# Calculated minimum direct gaps of crystals that contain hydrogen

For 11 crystals that contain hydrogen, the minimum direct gaps given in the table were obtained from r2SCAN calculations performed with GPAW. All calculations were carried out on structures that had been relaxed beforehand using PBEsol. Unlike the other columns, the mean atomic mass was obtained from the formula rather than from the calculations.

<table>
<tr><th>crystal</th><th>structure</th><th>minimum direct gap (eV)</th><th>mean atomic mass (u)</th></tr>
<tr><td>RbMgHBr2</td><td>Pmmm</td><td>4.9</td><td>54.1</td></tr>
<tr><td>K4HBr3</td><td>P4/mmm</td><td>4.2</td><td>49.6</td></tr>
<tr><td>Ca3SnH2</td><td>Cmcm</td><td>0.4</td><td>40.2</td></tr>
<tr><td>RbPTeH2O3</td><td>Cm</td><td>3.4</td><td>36.8</td></tr>
<tr><td>YHF2</td><td>P4/mmm</td><td>4.8</td><td>32.0</td></tr>
<tr><td>Rb2CaH4</td><td>I4/mmm</td><td>3.8</td><td>30.7</td></tr>
<tr><td>LiAgH2</td><td>R-3m</td><td>1.2</td><td>29.2</td></tr>
<tr><td>Ca3ReH7</td><td>P6_3/mmc</td><td>1.6</td><td>28.5</td></tr>
<tr><td>BaMgFeH6</td><td>F-43m</td><td>2.0</td><td>24.8</td></tr>
<tr><td>KLiH2S2</td><td>P-4m2</td><td>3.7</td><td>18.7</td></tr>
<tr><td>K2MgH4</td><td>I4/mmm</td><td>4.4</td><td>15.2</td></tr>
</table>

The minimum direct gap ranges from 0.4 eV for Ca3SnH2 to 4.9 eV for RbMgHBr2. In this set of crystals, knowing the mean atomic mass gives little indication of the minimum direct gap. A mean minimum direct gap of 1.9 eV is found for the 3 crystals that contain calcium, against 3.6 eV for the remaining crystals.